### Films with (001) faces: minimum direct gap and ionisation energy

For 7 films with (001) faces, the table gives the minimum direct gap and ionisation energy as calculated with r2SCAN+D3(BJ) in VASP. The crystal structures had been relaxed with r2SCAN beforehand.

```
crystal,crystal structure,film,minimum direct gap (eV),ionisation energy (eV)
MgF2(001),rutile,7.5 Å,6.915,8.16
SiGeO4(001),P-42_1m,11.2 Å,1.655,6.68
Sb2O3(001),Pccn,10.8 Å,2.256,5.37
CaSO4(001),Cmcm,14.0 Å,6.978,7.47
CdO(001),rock salt,7.1 Å,1.610,4.99
PbF2(001),P4_12_12,8.0 Å,5.147,6.77
GeO2(001),P4_12_12,9.0 Å,2.775,8.34
```

The largest minimum direct gap belongs to CaSO4(001) (6.978 eV), the smallest minimum direct gap to CdO(001) (1.610 eV). In most cases, a crystal whose ionisation energy is higher also has a larger minimum direct gap. GeO2(001) and CaSO4(001) run against this tendency. GeO2(001) has the higher ionisation energy, 8.34 eV against 7.47 eV, but its minimum direct gap, 2.775 eV, is smaller than the 6.978 eV of CaSO4(001). The ionisation energy is almost equal for SiGeO4(001) and PbF2(001), at 6.68 eV and 6.77 eV. Their minimum direct gap differs clearly: 1.655 eV against 5.147 eV.